This table gives the density, volume per atom and Poisson's ratio of 12 crystals that contain platinum. The figures were calculated, using r2SCAN+rVV10 within VASP.

| crystal | density (g/cm³) | volume per atom (Å³) | Poisson's ratio |
|---|---|---|---|
| MnPt3 (Cu3Au type) | 17.9 | 14.85 | 0.3142 |
| ScPt3 (Cu3Au type) | 16.7 | 15.67 | 0.2995 |
| CdPt3 (Cu3Au type) | 18.1 | 15.99 | 0.3740 |
| InPt3 (Cu3Au type) | 18.1 | 16.09 | 0.3530 |
| Nb3Pt (Pm-3n) | 11.3 | 17.41 | 0.3209 |
| PtS2 (CdI2 type) | 7.7 | 18.68 | 0.2155 |
| PtS2 (P6_3mc) | 7.4 | 19.33 | 0.2511 |
| PtSnS4 (P3m1) | 5.8 | 21.16 | 0.2458 |
| PtSe2 (CdI2 type) | 9.2 | 21.25 | 0.2273 |
| PtSnSe2S2 (P3m1) | 6.6 | 22.37 | 0.2481 |
| PtTeSe (P3m1) | 9.8 | 22.70 | 0.2527 |
| PtTe2 (CdI2 type) | 9.9 | 25.05 | 0.2464 |

The Poisson's ratio ranges from 0.2155 for PtS2 (CdI2 type) up to 0.3740 for CdPt3. There is a tendency, rather than a strict rule, for a higher density to accompany a higher Poisson's ratio. One case running against this is PtSe2, whose density (9.2 g/cm³) exceeds that of PtSnSe2S2 (6.6 g/cm³) while its Poisson's ratio (0.2273) is lower than that of PtSnSe2S2 (0.2481). If we separate out the 4 crystals that contain sulfur, their mean Poisson's ratio comes to 0.2401, compared with 0.2985 for the rest.